### Crystals that contain tin compared by Debye temperature and longitudinal speed of sound

The values below are calculated with SevenNet-l3i5 in SevenNet 0.13.0 and cover the Debye temperature and longitudinal speed of sound of 9 crystals that contain tin.

| crystal | elastic Debye temperature (K) | longitudinal speed of sound (km/s) |
|---|---|---|
| AuPd2Sn (Ama2) | 148.79 | 3.4 |
| NiPdSn2 (Pmc2_1) | 175.17 | 3.5 |
| BaTiSnPbO6 (Ama2) | 290.83 | 3.8 |
| FeRu2Sn (Heusler) | 293.24 | 5.2 |
| BaSn2PbO6 (Amm2) | 410.50 | 5.3 |
| TiGe4SnO12 (C2) | 437.52 | 5.6 |
| Hf2GeSnO8 (P2) | 438.46 | 5.8 |
| Ba2RuSnO6 (Fm-3m) | 436.29 | 5.9 |
| Zn2SiSnO6 (R3) | 600.41 | 7.3 |

Crystals with a higher longitudinal speed of sound tend to have a higher Debye temperature as well, although the trend is not strict. Ba2RuSnO6 departs from this trend: its longitudinal speed of sound is higher than that of TiGe4SnO12 (5.9 km/s against 5.6 km/s), yet its Debye temperature is lower (436.29 K against 437.52 K). For the 6 crystals that contain oxygen, we find a mean longitudinal speed of sound of 5.6 km/s. The remaining crystals average 4.0 km/s.